Using UPET at the PET-OMat-S level, we have calculated the density, volume per atom and maximum zone-centre phonon frequency without LO shift of 10 crystals with the rock-salt structure, and the table below sets them side by side.

| crystal | density (g/cm³) | volume per atom (Å³) | max. phonon at Γ, no LO shift (cm⁻¹) |
|---|---|---|---|
| GdN | 9.2 | 15.530 | 70.9 |
| SnBi | 8.5 | 32.080 | 66.5 |
| SnSb | 6.8 | 29.495 | 70.4 |
| SnAs | 6.6 | 24.346 | 80.3 |
| NdS | 6.2 | 23.786 | 258.2 |
| YSb | 5.8 | 29.905 | 152.4 |
| SnP | 5.7 | 21.925 | 95.8 |
| MnSe | 5.6 | 19.933 | 141.3 |
| MnO | 5.1 | 11.502 | 252.5 |
| CaO | 3.3 | 14.172 | 255.4 |

The maximum zone-centre phonon frequency without LO shift ranges from 66.5 cm⁻¹ for SnBi up to 258.2 cm⁻¹ for NdS. We can see a general tendency here: where the maximum zone-centre phonon frequency without LO shift is higher, the density is mostly lower. The tendency does not hold for NdS and MnSe. With a higher maximum zone-centre phonon frequency without LO shift (258.2 cm⁻¹ against 141.3 cm⁻¹), NdS still has a higher density (6.2 g/cm³ against 5.6 g/cm³). If we separate out the 4 crystals that contain tin, their mean maximum zone-centre phonon frequency without LO shift comes to 78.2 cm⁻¹, compared with 188.4 cm⁻¹ for the others.